**Survey of mean nearest-neighbour distance and density of states near the Fermi level across crystals that contain tantalum**

Listed below are the mean nearest-neighbour distance and density of states near the Fermi level of 11 crystals that contain tantalum, as obtained from calculations at the rSCAN level with VASP 6.6.1.

| crystal | structure | mean nearest-neighbour distance (Å) | DOS within 0.2 eV of the Fermi level (states/eV per atom) |
|---|---|---|---|
| TiTa3C4 | Pm-3m | 2.22 | 0.29 |
| TaO2 | P4_2/mnm | 2.00 | 0.37 |
| TaNb4C2N3 | P-6m2 | 2.24 | 0.43 |
| TaVSiGe | Pmm2 | 2.57 | 0.44 |
| TaW2N3 | P-6m2 | 2.20 | 0.44 |
| Ta2WMo2 | Fmmm | 2.72 | 0.54 |
| TaNbNi6 | Pmm2 | 2.50 | 0.59 |
| TaMo | Cmmm | 2.74 | 0.68 |
| TaCo3 | Cu3Au type | 2.54 | 0.73 |
| Ta3Ge | Pm-3n | 2.65 | 1.01 |
| ScTa | P-3m1 | 3.01 | 1.09 |

Crystals with a larger mean nearest-neighbour distance tend to have a higher density of states near the Fermi level as well, although the trend is not without exceptions. Ta2WMo2 and TaCo3 go against this tendency. Ta2WMo2 has the larger mean nearest-neighbour distance of the two (2.72 Å against 2.54 Å). Yet its density of states near the Fermi level is lower: 0.54 states/eV per atom against 0.73 states/eV per atom. The mean nearest-neighbour distance ranges from 2.00 Å for TaO2 to 3.01 Å for ScTa.